## Calculated shear modulus, elastic constant C12, Poisson's ratio and minimum optical phonon frequency of crystals that contain vanadium

The table below lists shear modulus, elastic constant C12, Poisson's ratio and minimum optical phonon frequency for 7 crystals that contain vanadium, all calculated with PET-OMat-S in UPET.

```
crystal	structure	shear modulus (GPa)	C12 (GPa)	Poisson's ratio	min. optical phonon at Γ (cm⁻¹)
HfVO4	I4_1md	97.99	35.4	0.298	93
KVSe2	R3m	14.70	38.8	0.344	100
K2NbVO6	P4/mmm	113.32	69.4	0.222	-495
Zr4VN5	R-3m	128.19	145.2	0.272	103
TiVCN	P3m1	164.93	151.2	0.250	240
VMo4Si2Ge	I4/mcm	109.66	157.0	0.285	119
V5W2N7	P-6m2	223.40	180.5	0.234	69
```

- Crystals with a higher Poisson's ratio tend to have a lower shear modulus.
- TiVCN runs against this tendency: its Poisson's ratio of 0.250 is higher than that of K2NbVO6 (0.222), yet its shear modulus, 164.93 GPa, is higher than the 113.32 GPa of K2NbVO6.
- Among the 3 crystals that contain nitrogen, the shear modulus averages 172.17 GPa. The remaining crystals average 83.92 GPa.

In the phonon table, a negative frequency denotes an imaginary mode. Such a mode shows that the structure is not stable in this form.